### Computed values of density of states near the Fermi level and defect formation energy for point defects in crystals that contain zirconium

The table lists the density of states near the Fermi level and defect formation energy of 8 point defects in crystals that contain zirconium, calculated with r2SCAN in VASP 6.6.1.

| crystal | crystal structure | defect | DOS within 0.4 eV of the Fermi level (states/eV per atom) | defect formation energy (eV) |
|---|---|---|---|---|
| Zr2Rh | I4/mcm | Rh vacancy, cell of 23 atoms | 1.2 | 3.071 |
| Zr4O | R-3 | Zr vacancy (14-fold site), cell of 29 atoms | 0.7 | 2.943 |
| Zr2InC | P6_3/mmc | C vacancy, cell of 31 atoms | 0.4 | 3.498 |
| ZrAs2 | Pnma | Zr vacancy, cell of 23 atoms | 0.3 | 4.531 |
| Zr3HfCN3 | Pmmm | N-on-C antisite, cell of 32 atoms | 0.3 | -1.536 |
| ZrTa2C3 | Immm | Zr vacancy, cell of 29 atoms | 0.2 | 5.295 |
| ZrHfCN | P4/mmm | Zr vacancy, cell of 31 atoms | 0.2 | 6.103 |
| Zr5C3N2 | R-3m | Zr vacancy (site 2 of 3), cell of 39 atoms | 0.2 | 5.954 |

A mean density of states near the Fermi level of 0.3 states/eV per atom is found for the 5 crystals that contain carbon, compared with 0.7 states/eV per atom for the rest. On the whole, a higher defect formation energy goes with a lower density of states near the Fermi level. The tendency does not hold for the Rh vacancy in Zr2Rh and the N-on-C antisite in Zr3HfCN3. Although the Rh vacancy in Zr2Rh has a higher defect formation energy (3.071 eV, compared with -1.536 eV), its density of states near the Fermi level is higher: 1.2 states/eV per atom against 0.3 states/eV per atom. The defect energies apply to neutral defects, with atoms exchanged with the pure elements.